Using r2SCAN+rVV10 in VASP, we obtain the minimum direct gaps of 7 crystals that contain aluminium. The table below lists the results. Before these calculations, the crystal structures are relaxed with PBE+D3(BJ). The formula fixes the mean atomic mass, so this column does not depend on the calculations.

| crystal | structure | minimum direct gap (eV) | mean atomic mass (u) |
|---|---|---|---|
| AlB5As6 | P-62m | 0.7 | 44.21 |
| AlB7As8 | Imm2 | 0.8 | 43.88 |
| AlBN2 | P-3m1 | 2.7 | 16.45 |
| Al2SeS | P6_3mc | 2.7 | 41.25 |
| AlGa2B3N6 | P-6 | 3.1 | 23.57 |
| AlB5Sb3N3 | C2 | 1.1 | 40.69 |
| AlB3N4 | Pmm2 | 3.3 | 14.43 |

The minimum direct gap is largest for AlB3N4, at 3.3 eV, and smallest for AlB5As6, at 0.7 eV. In most cases, a crystal with a higher mean atomic mass has a smaller minimum direct gap. An exception is Al2SeS: its mean atomic mass of 41.25 u is higher than that of AlB5Sb3N3 (40.69 u), while its minimum direct gap of 2.7 eV is larger than that of AlB5Sb3N3 (1.1 eV).